The table below lists the mean nearest-neighbour distance, lattice parameter c, minimum optical phonon frequency and lattice parameter b of 6 crystals of space group Fmm2. I calculated all values with HSE06 in the unnamed plane-wave code.

| crystal | mean nearest-neighbour distance (Å) | c (Å) | min. optical phonon at Γ (cm⁻¹) | b (Å) |
|---|---|---|---|---|
| CdCu2SiSe2S2 | 2.2826 | 10.69 | 55 | 7.9673 |
| AlCu2Sn3 | 2.7588 | 9.31 | 68 | 9.3547 |
| MgCu2SiSe2S2 | 2.2673 | 10.65 | 69 | 7.8758 |
| Co2Sn3Pb | 2.7021 | 8.92 | 89 | 9.0158 |
| Zr3WSi2 | 2.6797 | 9.18 | 115 | 8.8410 |
| V3WSi2 | 2.4669 | 8.08 | 130 | 8.0952 |

I see a general tendency for the minimum optical phonon frequency to be lower when the lattice parameter c is larger. It is a tendency, not a law. MgCu2SiSe2S2 and AlCu2Sn3 break the pattern. With 10.65 Å, MgCu2SiSe2S2 has the larger lattice parameter c (against 9.31 Å for AlCu2Sn3), while its minimum optical phonon frequency of 69 cm⁻¹ is higher than the 68 cm⁻¹ of AlCu2Sn3. Of all the crystals in the table, V3WSi2 has the highest minimum optical phonon frequency, 130 cm⁻¹. The lowest minimum optical phonon frequency, 55 cm⁻¹, belongs to CdCu2SiSe2S2.